Let's start with the table. It has 12 films with (10-11) faces, and the electron affinity, ionisation energy and surface energy for each come from calculations with PBEsol in the unnamed code.

| crystal | crystal structure | film | electron affinity (eV) | ionisation energy (eV) | surface energy (J/m²) |
|---|---|---|---|---|---|
| SrTa2O6(10-11) | P-31m | 10.4 Å | 2.870 | 7.2 | 0.72 |
| Sc6TeO12(10-11) | R-3 | 11.8 Å | 3.438 | 6.2 | 1.45 |
| GeO2(10-11) | P3_121 | 3.4 Å | 6.081 | 7.0 | 1.11 |
| KSbO3(10-11) | R-3 | 18.2 Å | 2.324 | 4.8 | 0.66 |
| Mg3P2(10-11) | P-3m1 | 12.5 Å | 4.199 | 5.6 | 1.03 |
| CaMg2Sb2(10-11) | P-3m1 | 7.1 Å | 3.816 | 4.9 | 0.77 |
| SrMg2As2(10-11) | P-3m1 | 10.1 Å | 2.468 | 3.9 | 0.56 |
| MgGeO3(10-11) | R-3 | 4.1 Å | 2.601 | 5.4 | 1.20 |
| Ag6TeO6(10-11) | R-3 | 10.0 Å | 5.320 | 5.6 | 0.38 |
| TiZnO3(10-11) | R-3 | 12.5 Å | 3.894 | 6.7 | 1.15 |
| CaSnO3(10-11) | R-3 | 4.5 Å | 2.261 | 4.8 | 0.95 |
| In2O3(10-11) | R-3c | 9.1 Å | 5.591 | 6.6 | 1.54 |

The electron affinity spans from 2.261 eV for CaSnO3(10-11) up to 6.081 eV for GeO2(10-11). There's a tendency here. Where the ionisation energy is higher, the electron affinity is usually larger as well. Not every crystal fits, though. SrTa2O6(10-11) has an ionisation energy of 7.2 eV against 5.6 eV for Ag6TeO6(10-11), but its electron affinity, at 2.870 eV, is smaller than the 5.320 eV of Ag6TeO6(10-11).